**Computed effective electron mass and Poisson's ratio for crystals of space group C222**

Using PBEsol in the unnamed code, we calculated the effective electron mass and Poisson's ratio of 6 crystals of space group C222, and the results are listed below.

```
crystal     electron mass (mₑ)  Poisson's ratio
Al2Ga4As5P                 0.1            0.252
Al2Ga4P3N3                 0.2            0.265
AlGa2In3P6                 0.1            0.277
Mn2TeSe                    1.1            0.396
Zr3HfO8                    0.6            0.399
Hf2TiO6                    1.3            0.443
```

Of all entries, Hf2TiO6 has the highest Poisson's ratio at 0.443, and Al2Ga4As5P has the lowest Poisson's ratio at 0.252. A higher Poisson's ratio mostly comes with a larger effective electron mass in this table, though not in every case. Exceptions exist. For AlGa2In3P6, the Poisson's ratio is 0.277 and the effective electron mass 0.1 mₑ, for Al2Ga4P3N3 they are 0.265 and 0.2 mₑ, so the Poisson's ratio of AlGa2In3P6 is higher while its effective electron mass is smaller. The Poisson's ratio of Mn2TeSe is 0.396, almost the same as the 0.399 of Zr3HfO8. Their effective electron mass values are clearly apart, though, at 1.1 mₑ and 0.6 mₑ. Splitting the table, the 3 entries that contain gallium come out at a mean Poisson's ratio of 0.265, compared with 0.413 for the remainder.